The table lists the density, formation energy, effective electron mass and effective hole mass of 10 crystals that contain tin. All values were calculated with PBEsol in VASP.

```
crystal	density (g/cm³)	formation energy (eV/atom)	electron mass (mₑ)	hole mass (mₑ)
Zn4Si2GeSnN8 (P1)	5.718	-0.5422	0.2	0.650
Na2CdSnS4 (I-42m)	3.869	-0.7629	0.2	0.812
Li2SnS3 (Cmc2_1)	2.894	-0.9096	0.5	0.700
Li2GeSnN2O2 (Pc)	4.600	-1.1401	0.3	1.004
Cs4Sn3PbCl12 (Im-3m)	3.715	-1.4990	0.2	0.090
Ba2SnS3 (P-3m1)	4.647	-1.5420	0.3	1.562
Mg2GeSnO4 (Cm)	4.941	-1.7905	1.8	0.640
Sn2OF2 (P4_2/nmc)	5.745	-1.8734	0.5	1.311
SrHfSnPbO6 (P4/mmm)	8.376	-2.4730	0.4	1.458
TiSi2SnO8 (I-4m2)	4.761	-2.5601	2.2	1.927
```

Crystals with a larger effective electron mass mostly have a lower formation energy. Li2SnS3 and Ba2SnS3 go against this tendency. The effective electron mass of Li2SnS3 is larger, at 0.5 mₑ against 0.3 mₑ. Yet its formation energy is higher, at −0.9096 eV/atom against −1.5420 eV/atom. 5 crystals in the table contain oxygen. Their mean formation energy is −1.9674 eV/atom. The mean for the other crystals is −1.0511 eV/atom.